The table lists the mean nearest-neighbour distance and formation energy of 13 crystals of three elements, calculated with PET-OMAD-S in UPET.

| crystal | structure | mean nearest-neighbour distance (Å) | formation energy (eV/atom) |
|---|---|---|---|
| TaNbN2 | Amm2 | 2.2104 | -1.3581 |
| MgSiAs2 | P3m1 | 2.3837 | -0.1206 |
| Mg4PBr5 | P-62m | 2.5685 | -1.2637 |
| Ga2CuIr | Heusler | 2.6025 | -0.2021 |
| TaNbGe | P3m1 | 2.6080 | 0.0474 |
| AlGa3Sb4 | R3m | 2.6468 | -0.1216 |
| Zr2TiOs3 | P-3m1 | 2.7300 | -0.5216 |
| TiTaMo2 | P4/mmm | 2.7350 | -0.1053 |
| AuPdSb8 | C222 | 2.8340 | 0.0148 |
| K2AgAs | Cmcm | 2.9534 | -0.3707 |
| NaLiTe2 | P3m1 | 2.9593 | -0.6593 |
| InAgI2 | I4/mcm | 3.0032 | -0.4151 |
| La4Bi3Sb | Pm-3m | 3.2853 | -0.9101 |

Of all entries, La4Bi3Sb has the largest mean nearest-neighbour distance, 3.2853 Å, and TaNbN2 the smallest, 2.2104 Å. Sorting by mean nearest-neighbour distance gives no clear order in formation energy. In mean nearest-neighbour distance, Mg4PBr5 and Ga2CuIr are close, at 2.5685 Å and 2.6025 Å, yet in formation energy they are well apart, at -1.2637 eV/atom and -0.2021 eV/atom.